The table lists the band gap and net spin moment per atom of 6 crystals that contain nickel. All values were calculated with PBE in GPAW. The crystal structures had been relaxed with rev-vdW-DF2 before these calculations.

| crystal | band gap (eV) | net moment per atom (μB) |
|---|---|---|
| NiBr3 (R-3) | 0.0 | 0.25 |
| FeNiSe2 (P-4m2) | 0.0 | 0.39 |
| MnNiP2S6 (C2) | 0.3 | 0.30 |
| NiPS3 (C2/m) | 0.5 | 0.00 |
| NiBr2 (CdI2 type) | 0.6 | 0.66 |
| TiNiCl6 (R3) | 1.3 | 0.25 |

The data give no clear trend between the band gap and the net spin moment per atom.